The following 11 crystals that contain titanium were calculated with PBEsol in VASP. The table gives their density, formation energy and volume per atom. Unlike the other columns, the mean atomic mass follows from the formula alone. Some of these crystals exist only on paper. Calculations of this kind do not tell whether all of them can be made.

| crystal | structure | density (g/cm³) | mean atomic mass (u) | formation energy (eV/atom) | volume per atom (Å³) |
|---|---|---|---|---|---|
| TiSiO4 | F-43m | 1.88 | 23 | −2.9618 | 20.61 |
| TiS2 | I-42d | 2.57 | 37 | −1.0321 | 24.08 |
| ZrTi3Si4 | P2_1/m | 4.72 | 43 | −0.8713 | 15.26 |
| TiMoSi4 | Amm2 | 5.12 | 43 | −0.4271 | 13.84 |
| Zr3TiH8 | I4/mmm | 5.39 | 27 | −0.6383 | 8.46 |
| HfTiV2O8 | Immm | 5.99 | 38 | −2.8568 | 10.54 |
| ZrTiWSi6 | P2 | 6.30 | 55 | −0.5728 | 14.38 |
| TiCu | P3m1 | 6.63 | 56 | 0.0959 | 13.96 |
| Ti5Ag3 | Amm2 | 7.12 | 70 | −0.0012 | 16.41 |
| HfTi5N6 | C2/m | 7.15 | 42 | −1.9420 | 9.71 |
| TiTaCo2Ru2 | Imm2 | 11.28 | 91 | −0.2128 | 13.47 |

The largest and smallest values of formation energy are found for TiCu (0.0959 eV/atom) and TiSiO4 (−2.9618 eV/atom) respectively. Ranked by formation energy, the crystals largely follow the same ranking in mean atomic mass, but the match is not exact. The tendency does not hold for Zr3TiH8 and HfTi5N6. Although Zr3TiH8 has a higher formation energy (−0.6383 eV/atom against −1.9420 eV/atom), its mean atomic mass is lower (27 u against 42 u).